## Mean nearest-neighbour distance and formation energy in crystals of two elements

We calculated the mean nearest-neighbour distance and formation energy of 12 crystals of two elements. The method was PET-MAD-S 1.6. The program was UPET 0.3.1. The results are collected in the table below. The mean atomic mass is not a calculated result. It follows directly from the chemical formula.

```json
[
  {"crystal": "Ta3Nb", "structure": "Fm-3m", "mean nearest-neighbour distance (Å)": 2.87, "mean atomic mass (u)": 158.94, "formation energy (eV/atom)": -0.002},
  {"crystal": "SrSn2", "structure": "P6/mmm", "mean nearest-neighbour distance (Å)": 3.14, "mean atomic mass (u)": 108.35, "formation energy (eV/atom)": -0.475},
  {"crystal": "Si9Ge", "structure": "Cm", "mean nearest-neighbour distance (Å)": 2.36, "mean atomic mass (u)": 32.54, "formation energy (eV/atom)": 0.000},
  {"crystal": "MgAu", "structure": "CsCl type", "mean nearest-neighbour distance (Å)": 2.84, "mean atomic mass (u)": 110.64, "formation energy (eV/atom)": -0.600},
  {"crystal": "Sn2C3", "structure": "R3m", "mean nearest-neighbour distance (Å)": 1.94, "mean atomic mass (u)": 54.69, "formation energy (eV/atom)": 1.347},
  {"crystal": "InSb", "structure": "NiAs type", "mean nearest-neighbour distance (Å)": 3.06, "mean atomic mass (u)": 118.29, "formation energy (eV/atom)": 0.000},
  {"crystal": "Ag2Pd", "structure": "Immm", "mean nearest-neighbour distance (Å)": 2.83, "mean atomic mass (u)": 107.39, "formation energy (eV/atom)": -0.047},
  {"crystal": "CaAu3", "structure": "I4/mmm", "mean nearest-neighbour distance (Å)": 3.01, "mean atomic mass (u)": 157.75, "formation energy (eV/atom)": -0.566},
  {"crystal": "Hf3Ru2", "structure": "P6_3/m", "mean nearest-neighbour distance (Å)": 2.62, "mean atomic mass (u)": 147.52, "formation energy (eV/atom)": -0.256},
  {"crystal": "Si7Sn9", "structure": "Cm", "mean nearest-neighbour distance (Å)": 2.58, "mean atomic mass (u)": 79.06, "formation energy (eV/atom)": 0.157},
  {"crystal": "Zn3Ag", "structure": "Imm2", "mean nearest-neighbour distance (Å)": 2.70, "mean atomic mass (u)": 76.00, "formation energy (eV/atom)": -0.049},
  {"crystal": "Si5C3", "structure": "P-43m", "mean nearest-neighbour distance (Å)": 1.98, "mean atomic mass (u)": 22.06, "formation energy (eV/atom)": 0.134}
]
```

Which crystal has the largest mean nearest-neighbour distance? The answer is SrSn2, with 3.14 Å. The smallest mean nearest-neighbour distance is found for Sn2C3, with 1.94 Å. A pattern appears when we sort by mean nearest-neighbour distance. As the mean nearest-neighbour distance becomes larger, the mean atomic mass mostly becomes higher. Some crystals may break the pattern. Be careful with this trend. For SrSn2, the mean nearest-neighbour distance is 3.14 Å and the mean atomic mass is 108.35 u. For Ta3Nb, the mean nearest-neighbour distance is 2.87 Å and the mean atomic mass is 158.94 u. Here the larger mean nearest-neighbour distance comes with a mean atomic mass that is lower.